# Computed mean nearest-neighbour distance and surface energy for a set of films with (010) faces

Below are 18 films with (010) faces. For each one, SevenNet calculations at the SevenNet-l3i5 level give the mean nearest-neighbour distance and surface energy shown.

```
crystal,crystal structure,film,mean nearest-neighbour distance (Å),surface energy (J/m²)
TiO2(010),Pnma,7.5 Å,1.823,0.36
TiIrO4(010),Cmmm,9.7 Å,1.938,0.76
YNbO4(010),C2/c,16.4 Å,1.964,0.98
SrVN2(010),P2_1/c,11.0 Å,1.986,0.90
HfSnO4(010),P2_1/c,9.6 Å,2.033,1.21
LaYSc2O6(010),Cm,6.9 Å,2.059,1.03
ZrO2(010),P2_1/c,10.5 Å,2.060,2.02
La3LuO6(010),Cm,7.7 Å,2.237,0.79
Ni2SiGe(010),P2_1/m,3.4 Å,2.246,0.96
CaF2(010),Pnma,7.1 Å,2.267,0.50
FeSe2(010),Pnnm,14.5 Å,2.343,0.87
Ta2AsP(010),Imm2,3.4 Å,2.444,1.56
Ni3Pd(010),P2_1/m,5.4 Å,2.464,1.87
La2S2O(010),Pnma,4.1 Å,2.498,0.57
FeSb2(010),Pnnm,16.1 Å,2.550,0.71
WMo3Si8(010),Immm,7.8 Å,2.631,1.68
MgZn2CdTe4(010),Cm,4.5 Å,2.648,0.17
Pb7Se2S5(010),C2/m,8.5 Å,2.759,0.31
```

The mean nearest-neighbour distance ranges from 1.823 Å for TiO2(010) up to 2.759 Å for Pb7Se2S5(010). In this table the mean nearest-neighbour distance does not follow the surface energy in any clear way.